# Table of Fermi velocity, maximum atomic spin moment, density of states near the Fermi level and mean nearest-neighbour distance for crystals of two elements

The table lists Fermi velocity, maximum atomic spin moment, density of states near the Fermi level and mean nearest-neighbour distance for 9 crystals of two elements, calculated with r2SCAN in VASP.

```
crystal  structure  mean Fermi velocity (×10⁵ m/s)  max. spin moment of an atom (μB)  DOS within 0.2 eV of the Fermi level (states/eV per atom)  mean nearest-neighbour distance (Å)
FeSe     rock salt                           1.717                             3.570                                                      1.606                                2.624
ErP      rock salt                           0.419                             2.915                                                      2.506                                2.802
NbCo       WC type                           3.349                             1.349                                                      1.032                                2.669
TbH2      fluorite                           3.646                             5.825                                                      0.418                                2.276
MnAu2       I4/mmm                           8.686                             4.123                                                      0.317                                2.777
CoH3     ReO3 type                           1.818                             1.243                                                      0.768                                1.555
MnRu     CsCl type                           6.076                             3.455                                                      0.507                                2.595
MnPt     CsCl type                           7.362                             4.109                                                      0.446                                2.696
MnRu          Imma                           3.561                             3.631                                                      0.710                                2.590
```

The maximum atomic spin moment ranges from 1.243 μB for CoH3 up to 5.825 μB for TbH2. Crystals with a higher density of states near the Fermi level mostly have a smaller maximum atomic spin moment. An exception appears with FeSe (density of states near the Fermi level 1.606 states/eV per atom, maximum atomic spin moment 3.570 μB) and CoH3 (density of states near the Fermi level 0.768 states/eV per atom, maximum atomic spin moment 1.243 μB): the crystal with the higher density of states near the Fermi level, FeSe, has the larger maximum atomic spin moment.